Formation energy and net spin moment per atom of crystals of space group C222 that contain oxygen

Using Quantum ESPRESSO with PBEsol, we obtained the formation energy and net spin moment per atom of 11 crystals of space group C222 that contain oxygen, listed in the table below. The mean atomic mass listed here is derived from the formula rather than calculated. Whether each of these crystals can actually be made is not settled by such calculations, and some are known only on paper.

```
crystal    mean atomic mass (u)  formation energy (eV/atom)  net moment per atom (μB)
Ti3VO8                     26.9                      -2.947                      0.08
NbV3O8                     31.1                      -2.480                      0.33
TiNb2VO8                   34.4                      -2.713                      0.21
Ti3WO8                     38.0                      -2.799                      0.10
HfTiV2O8                   38.0                      -2.846                      0.16
HfTi2NbO8                  41.3                      -3.107                      0.04
HfTi2MoO8                  41.5                      -2.863                      0.16
TaNbV2O8                   42.0                      -2.581                      0.31
Hf2TiVO8                   48.6                      -3.135                      0.08
Hf3VO8                     59.5                      -3.247                      0.08
Hf2VWO8                    60.0                      -2.810                      0.24
```

As the formation energy grows, the net spin moment per atom tends to grow with it, though not in every case. HfTi2NbO8 and Hf3VO8 go against this tendency. HfTi2NbO8 has the higher formation energy (-3.107 eV/atom against -3.247 eV/atom), yet its net spin moment per atom, 0.04 μB, is smaller than that of Hf3VO8, 0.08 μB. The net spin moment per atom is largest for NbV3O8 at 0.33 μB and smallest for HfTi2NbO8 at 0.04 μB. With formation energies of -2.799 eV/atom and -2.810 eV/atom, Ti3WO8 and Hf2VWO8 are close in formation energy. Their net spin moments per atom differ clearly, at 0.10 μB and 0.24 μB. Crystals that contain titanium (7 in the table) reach a mean net spin moment per atom of 0.12 μB, compared with 0.24 μB for the rest.